Change in volume per atom and distance to the site's neighbours of point defects in crystals that contain strontium

The table contains 7 point defects in crystals that contain strontium. For each crystal it shows the change in volume per atom and distance to the site's neighbours, calculated with MACE-MPA-0 in MACE 0.3.16.

| crystal | crystal structure | defect | change in volume (%) | mean distance to neighbours (Å) |
|---|---|---|---|---|
| SrPd5 | P6/mmm | 16.7% La | 0.049 | 3.3774 |
| SrZrIn6 | P4/mmm | 16.7% Al | -3.564 | 3.2207 |
| SrCd2As2 | P-3m1 | La-doped, +1.2% biaxial strain in the (0001) plane, cell of 30 atoms | -1.145 | 3.1208 |
| Sr2N | R-3m | 14.3% B | 3.536 | 2.7879 |
| SrSnCO | P3m1 | N-doped, cell of 36 atoms | 0.303 | 2.2984 |
| SrMg2N2 | P4mm | 12.5% Cu | -0.225 | 2.2662 |
| SrRuP2O8 | C2/m | 3.12% N | -0.037 | 1.6374 |

The distance to the site's neighbours does not follow the change in volume per atom in any clear way for these crystals. The largest distance to the site's neighbours in the table belongs to SrPd5 with 16.7% La (3.3774 Å), and the smallest to SrRuP2O8 with 3.12% N (1.6374 Å).